**Comparison of substitution energy, maximum gap near the Fermi level, distance to the site's neighbours and change in volume per atom across point defects in crystals that contain germanium**

Calculations with PBEsol in GPAW were carried out for 8 point defects in crystals that contain germanium, and the resulting substitution energy, maximum gap near the Fermi level, distance to the site's neighbours and change in volume per atom are tabulated below.

| crystal | crystal structure | defect | substitution energy (eV) | max. gap near the Fermi level (eV) | mean distance to neighbours (Å) | change in volume (%) |
|---|---|---|---|---|---|---|
| GeC | P3m1 | Al-doped, cell of 30 atoms | 0.268 | 1.7 | 2.005 | 0.2 |
| ZnGeP2 | I-42d | As-doped, cell of 32 atoms | 0.218 | 1.1 | 2.418 | 0.8 |
| Si3Ge2 | Cm | Al-doped, cell of 30 atoms | 0.655 | 0.4 | 2.444 | 0.8 |
| CdGeP2 | I-42d | In-doped, cell of 32 atoms | 0.611 | 0.6 | 2.554 | 1.1 |
| Si3Ge3N8 | Cc | O-doped, cell of 28 atoms | -0.255 | 2.1 | 1.897 | 1.4 |
| SiGe | Imm2 | In-doped, cell of 30 atoms | 0.923 | 0.3 | 2.560 | 1.8 |
| MgGeP2 | I-42d | Sb-doped, cell of 32 atoms | 1.461 | 0.9 | 2.578 | 2.0 |
| GeO2 | P4_2/mnm | In-doped, cell of 24 atoms | 2.928 | 1.4 | 2.078 | 5.0 |

A tendency can be seen in the table: where the maximum gap near the Fermi level is larger, the distance to the site's neighbours is usually smaller. The trend does not hold for Sb-doped MgGeP2 and Al-doped Si3Ge2: although Sb-doped MgGeP2 has the larger maximum gap near the Fermi level of the two (0.9 eV against 0.4 eV), its distance to the site's neighbours of 2.578 Å is larger than the 2.444 Å of Al-doped Si3Ge2. Of the crystals listed, O-doped Si3Ge3N8 has the largest maximum gap near the Fermi level (2.1 eV), while In-doped SiGe has the smallest maximum gap near the Fermi level (0.3 eV). Each defect is neutral, and its energy is calculated for atoms exchanged with the pure elements.